### Results for films that contain gadolinium: mean nearest-neighbour distance, work function, band gap and net spin moment per atom

Using the unnamed code at the PBEsol level, we calculated the mean nearest-neighbour distance, work function, band gap and net spin moment per atom of 12 films that contain gadolinium. The results are tabulated below.

```
crystal             crystal structure                    film  mean nearest-neighbour distance (Å)  work function (eV)  band gap (eV)  net moment per atom (μB)
GdZrPt6(111)                        –  9 Å, Zr at the surface                               2.7764               5.207           0.00                     0.886
GdScPt6(111)                        –  9 Å, Sc at the surface                               2.7879               4.903           0.00                     0.884
GdPt3(111)                 Cu3Au type                   7.1 Å                               2.8405               4.454           0.00                     1.781
GdYGe2(010)                      Amm2                   4.3 Å                               2.7262               3.746           0.00                     1.988
LaGdPt6(111)                        –  9 Å, La at the surface                               2.8272               3.561           0.00                     0.890
GdCd(110)                   CsCl type                  21.0 Å                               3.1930               3.478           0.00                     3.764
Gd10Y5Au3Te12(001)                  –  9 Å, Gd at the surface                               2.9287               3.158           0.00                     2.397
Eu3Gd2O5(110)                       –  9 Å, Gd at the surface                               2.3679               3.133           0.00                     3.549
GdMgGa(10-10)                   P-62m                   6.3 Å                               2.8228               3.066           0.00                     2.526
GdY5(010)                        Amm2                   3.6 Å                               3.3750               2.829           0.00                     1.812
GdS(110)                    rock salt                   7.8 Å                               2.7123               2.766           0.00                     3.511
Gd2SeO2(10-11)                  P-3m1                   6.0 Å                               2.2647               2.039           0.00                     2.800
```

The largest net spin moment per atom in the table belongs to GdCd(110), at 3.764 μB, and the smallest to GdScPt6(111), at 0.884 μB. The work function and the net spin moment per atom broadly move in opposite directions: crystals with a larger work function mostly show a smaller net spin moment per atom. The tendency does not hold for GdCd(110) and GdY5(010). The work function is 3.478 eV for GdCd(110) and 2.829 eV for GdY5(010), while the net spin moment per atom is 3.764 μB and 1.812 μB respectively, so the net spin moment per atom of GdCd(110) is larger. Another such case is Eu3Gd2O5(110). Its work function is larger than that of Gd2SeO2(10-11) (3.133 eV and 2.039 eV respectively), yet its net spin moment per atom is larger (3.549 μB as opposed to 2.800 μB).